### Table of band gap and effective hole mass for crystals that contain fluorine

Listed here are 10 crystals that contain fluorine together with their band gap and effective hole mass, as calculated in CP2K at the PBEsol level. All structures used here had previously been relaxed with r2SCAN. The mean atomic mass column is derived from the formula, not from the calculations.

```
crystal,mean atomic mass (u),band gap (eV),hole mass (mₑ)
BiTeF (P6_3mc),119,1.13,0.505
LaTeF (P6_3mc),95,1.39,0.766
La2Lu2N3F3 (Pm),73,1.08,1.101
Cs2InAgCl2F4 (I4/mmm),64,1.97,1.193
Cs2InAgClF5 (I4mm),62,1.79,1.367
Cs2PO3F (Pnma),52,4.43,5.845
TlAsF6 (R-3),49,4.72,2.941
ZrIn2F6 (C2/m),48,2.77,0.919
NaAsNF (R3m),33,1.32,1.251
CsK3P2O6F2 (Pmn2_1),32,4.37,3.757
```

As a rule, though not always, a larger band gap comes with a larger effective hole mass. The tendency does not hold for ZrIn2F6 and NaAsNF. Although ZrIn2F6 has a larger band gap (2.77 eV, against 1.32 eV for NaAsNF), its effective hole mass of 0.919 mₑ is smaller than the 1.251 mₑ of NaAsNF.

Crystals that contain caesium, of which there are 4, have a mean effective hole mass of 3.040 mₑ. The rest average 1.247 mₑ. The largest effective hole mass here belongs to Cs2PO3F (5.845 mₑ), and the smallest to BiTeF (0.505 mₑ).